# Poisson's ratio and density for a set of crystals of space group C2/m

The table lists the Poisson's ratio and density of 11 crystals of space group C2/m, calculated with PBEsol in the unnamed code.

```
crystal      Poisson's ratio  density (g/cm³)
BaW2O6                0.3217             7.44
Lu2Sn2O7              0.3575             6.84
HgSn5Se6              0.3562             6.83
K2BiSbTe4             0.2610             5.40
Sc3Ga4InO12           0.3139             5.39
Sc4InN5               0.2204             5.30
Sc2InCu3O6            0.3692             5.26
Na2GaCoO4             0.2384             5.07
Sc5AlN6               0.2033             4.34
Sr2Nb2O7              0.3715             4.07
Na2Nb4O11             0.3197             3.98
```

The density is highest for BaW2O6 and lowest for Na2Nb4O11. The Poisson's ratio does not follow the density in any clear way here. The density is almost equal for Sc3Ga4InO12 (5.39 g/cm³) and Sc4InN5 (5.30 g/cm³), whereas the Poisson's ratio is 0.3139 and 0.2204, respectively.